### Crystals of the Cu3Au type that contain platinum and their lattice parameter a, Young's modulus, elastic constant C11 and bulk modulus

The table lists 9 crystals of the Cu3Au type that contain platinum. For each, it gives the lattice parameter a, Young's modulus, elastic constant C11 and bulk modulus. All values were calculated with PBEsol in the unnamed plane-wave code.

| crystal | a (Å) | Young's modulus (GPa) | C11 (GPa) | bulk modulus (GPa) |
|---|---|---|---|---|
| PtIr3 | 3.8514 | 488.7 | 564 | 361.19 |
| NiPt3 | 3.8246 | 261.6 | 369 | 271.20 |
| CoPt3 | 3.8300 | 278.9 | 367 | 266.18 |
| AlPt3 | 3.8737 | 283.3 | 362 | 253.86 |
| GaPt3 | 3.8900 | 251.7 | 346 | 249.03 |
| Co3Pt | 3.6086 | 293.3 | 323 | 236.06 |
| ZnPt3 | 3.8753 | 221.9 | 315 | 245.69 |
| InPt3 | 3.9930 | 206.1 | 300 | 228.81 |
| YPt3 | 4.0629 | 227.6 | 283 | 195.84 |

The top value of the elastic constant C11 belongs to PtIr3: 564 GPa. The bottom value belongs to YPt3: 283 GPa. The elastic constant C11 and the bulk modulus tend to rise together. A higher elastic constant C11 usually comes with a higher bulk modulus. Some crystals may not follow. Co3Pt and ZnPt3 break this trend. Co3Pt has the higher elastic constant C11 of the two, 323 GPa against 315 GPa. Yet its bulk modulus is lower: 236.06 GPa against 245.69 GPa. Here the elastic constant C11 drops steadily: AlPt3 362 GPa, GaPt3 346 GPa, InPt3 300 GPa. The only change is one element, going down its group.